# Computed minimum direct gap and ionisation energy of selected films that contain oxygen

Calculations with PBE in GPAW 26.7.0 with local orbitals were carried out for 12 films that contain oxygen, and the resulting minimum direct gap and ionisation energy are collected below. Relaxation of the structures had been carried out beforehand with PBEsol.

```
crystal         crystal structure    film  minimum direct gap (eV)  ionisation energy (eV)
Sc2TiSiO7(010)                 Cm   8.7 Å                      3.8                    6.35
CaTiO3(001)                  Pnma   5.3 Å                      3.1                    6.04
ZrHfO4(010)                  Pmmn   8.9 Å                      3.0                    5.21
LiTaO3(11-20)                 R3c   7.7 Å                      3.0                    6.98
SiGeO4(100)                Pmn2_1   5.6 Å                      2.9                    7.69
Ga2O3(10-11)                 R-3c   6.2 Å                      2.8                    7.97
GeO2(100)                P4_12_12   7.4 Å                      2.7                    7.36
TiZnO3(10-11)                 R-3   8.4 Å                      2.7                    6.69
ZnO(001)                rock salt  10.7 Å                      2.2                    5.13
MgZnO2(100)                Pmn2_1   8.2 Å                      2.2                    5.77
In2O3(0001)                  R-3c   9.7 Å                      1.5                    6.66
SnSiO4(010)                  Cmmm  12.9 Å                      1.5                    7.11
```

The ionisation energy is highest for Ga2O3(10-11), with 7.97 eV, and lowest for ZnO(001), with 5.13 eV. The ionisation energy and the minimum direct gap do not appear to be related in any clear way here. Although the ionisation energy is almost equal for TiZnO3(10-11) and In2O3(0001) (6.69 eV against 6.66 eV), the minimum direct gap differs clearly, at 2.7 eV and 1.5 eV. Averaged over the 3 crystals that contain zinc, the ionisation energy is 5.86 eV. For the remaining crystals the average is 6.82 eV.